### Volume per atom and effective electron mass calculated for crystals of four elements

For 11 crystals of four elements, we calculated the volume per atom and effective electron mass with PBEsol, using VASP. The results are collected in the table below.

<table>
<tr><th>crystal</th><th>structure</th><th>volume per atom (Å³)</th><th>electron mass (mₑ)</th></tr>
<tr><td>ZrHf2TiO8</td><td>I-42m</td><td>10.749</td><td>2.740</td></tr>
<tr><td>ZrWH2O6</td><td>R-3</td><td>9.101</td><td>0.595</td></tr>
<tr><td>MgCdHg4Se6</td><td>C2</td><td>24.870</td><td>0.560</td></tr>
<tr><td>Sr3Zr2HfO9</td><td>Cmmm</td><td>13.998</td><td>0.483</td></tr>
<tr><td>Y2ScInO6</td><td>R3</td><td>13.095</td><td>0.470</td></tr>
<tr><td>RbMgBO3</td><td>P6_3/mmc</td><td>11.559</td><td>0.408</td></tr>
<tr><td>Ba3SrSn2O8</td><td>Amm2</td><td>15.875</td><td>0.376</td></tr>
<tr><td>KTlPb2I6</td><td>C2/m</td><td>40.266</td><td>0.364</td></tr>
<tr><td>B4Sb2AsP</td><td>Cm</td><td>15.061</td><td>0.304</td></tr>
<tr><td>MnAl4HgSe8</td><td>F-43m</td><td>22.113</td><td>0.066</td></tr>
<tr><td>ZnCd3HgTe5</td><td>P1</td><td>32.917</td><td>0.036</td></tr>
</table>

Among these crystals, KTlPb2I6 has the largest volume per atom, 40.266 Å³, and ZrWH2O6 the smallest, 9.101 Å³. The volume per atom and the effective electron mass broadly move in opposite directions: a larger volume per atom usually goes with a smaller effective electron mass. Compared with RbMgBO3, MgCdHg4Se6 has a larger volume per atom (24.870 Å³ versus 11.559 Å³) but an effective electron mass that is larger (0.560 mₑ versus 0.408 mₑ), contrary to the general tendency.

Calculations of this kind do not show whether all of these crystals can be made, and some of them exist only on paper.